### Computed Fermi velocity and density of states near the Fermi level for crystals of space group P-6m2

The table lists the Fermi velocity and density of states near the Fermi level of 14 crystals of space group P-6m2, calculated with r2SCAN in VASP. Before these calculations, all structures had been relaxed with PBE. Unlike the other columns, the mean atomic mass requires no calculation beyond the formula.

| crystal | mean Fermi velocity (×10⁵ m/s) | DOS within 0.2 eV of the Fermi level (states/eV per atom) | mean atomic mass (u) |
|---|---|---|---|
| TiNbC2 | 3.127 | 0.6 | 41 |
| VMoN2 | 4.204 | 0.5 | 44 |
| ZrNbC2 | 3.230 | 0.6 | 52 |
| MnCo3 | 3.045 | 0.7 | 58 |
| Zr2NCl | 4.191 | 0.3 | 58 |
| TiWSi2 | 4.737 | 0.4 | 72 |
| HfNbC2 | 3.204 | 0.6 | 74 |
| TaNbC2 | 4.707 | 0.4 | 74 |
| Mn2CdSb | 3.488 | 0.7 | 86 |
| Ni2CuPt | 3.385 | 0.9 | 94 |
| NdGaGe | 2.346 | 1.1 | 96 |
| Mn2PbSb | 6.843 | 0.4 | 110 |
| TaPbSe2 | 5.444 | 0.4 | 137 |
| InAgAu2 | 10.841 | 0.2 | 154 |

Crystals with a higher Fermi velocity mostly have a lower density of states near the Fermi level. Ni2CuPt and TiNbC2 run against this tendency. The Fermi velocity is 3.385 ×10⁵ m/s for Ni2CuPt and 3.127 ×10⁵ m/s for TiNbC2, but the density of states near the Fermi level of Ni2CuPt, 0.9 states/eV per atom, is higher than that of TiNbC2, 0.6 states/eV per atom.